This table holds the density, band gap and mean nearest-neighbour distance of 9 crystals of three elements. All values were computed in SIESTA 5.4.2 at the PW91 level. Compared with measurement, PW91 usually overestimates volumes slightly and so underestimates densities slightly.

```
crystal           density (g/cm³)  band gap (eV)  mean nearest-neighbour distance (Å)
BPO4 (I-4)                   2.76           7.32                                 1.49
CdHg4S5 (I-4m2)              6.64           0.00                                 2.59
Si2N2O (Cmc2_1)              2.74           5.05                                 1.69
TiSiO4 (I-4m2)               3.74           2.08                                 1.82
KSrI3 (P4/mbm)               3.40           3.59                                 3.37
SrSi2Ge2 (P-3m1)             4.05           0.00                                 2.65
KBaI3 (P4/mbm)               3.33           3.48                                 3.50
TaNbN2 (P-6)                10.79           0.00                                 2.09
NbAlW (P-6m2)                9.90           0.00                                 2.70
```

As a tendency, the crystals with the higher densities are those with the smaller band gaps, with some exceptions. This does not hold for BPO4 against Si2N2O. With 2.76 g/cm³ its density is higher than the 2.74 g/cm³ of Si2N2O, but its band gap is larger: 7.32 eV compared with 5.05 eV.